This entry gives the calculated substitution energy and distance to the site's neighbours for 7 bromine-doped crystals that contain chlorine, obtained with PBEsol in VASP.

```
crystal	crystal structure	defect	substitution energy (eV)	mean distance to neighbours (Å)
ZrNCl	–	Br-doped, sheet, cell of 24 atoms	0.35	3.0331
Cs2AgSbCl6	Fm-3m	Br-doped, cell of 30 atoms	0.24	2.7521
Rb2SbCl6	Fm-3m	Br-doped, cell of 36 atoms	0.22	2.6773
CaCl2	Pnnm	Br-doped, cell of 24 atoms	0.44	2.8417
Cs4ZnCl6	Im-3m	Br-doped, cell of 33 atoms	0.26	3.4728
SrCl2	Pnnm	Br-doped, cell of 24 atoms	0.40	3.0057
Mg4AsCl5	P-62m	Br-doped, cell of 30 atoms	0.47	2.6027
```

The distance to the site's neighbours and the substitution energy show no clear relation in this table. The substitution energy ranges from 0.22 eV for Br-doped Rb2SbCl6 to 0.47 eV for Br-doped Mg4AsCl5. These energies describe neutral defects. The pure elements serve as the source and sink for exchanged atoms.